How films with (111) faces compare in density of states near the Fermi level and work function

GPAW 26.7.0 calculations at the r2SCAN level supplied the density of states near the Fermi level and work function of the 8 films with (111) faces collected here. All geometries had first been relaxed with PBEsol, a different method from the one used here.

```
crystal,crystal structure,film,DOS within 0.2 eV of the Fermi level (states/eV per atom),work function (eV)
In2Cu3(111),–,"10 Å, In at the surface",0.272,3.2
Cu(111),fcc,12.3 Å,0.294,4.9
Li3As(111),Cu3Au type,11.4 Å,0.401,3.8
LiZnPt6(111),–,"9 Å, Li at the surface",0.922,4.9
Ir(111),–,"11 Å, Ir at the surface",1.067,5.6
Ir3Ru2(111),–,"11 Å, Ru at the surface",1.078,5.1
Rh(111),fcc,8.7 Å,1.505,5.1
Pd(111),fcc,17.9 Å,1.987,5.2
```

Sorting the table by density of states near the Fermi level reveals a broad trend: crystals with a higher density of states near the Fermi level mostly have a larger work function too. Rh(111) and Ir(111) do not fit the pattern. The density of states near the Fermi level of Rh(111), 1.505 states/eV per atom, is higher than that of Ir(111), 1.067 states/eV per atom, but its work function is smaller: 5.1 eV versus 5.6 eV.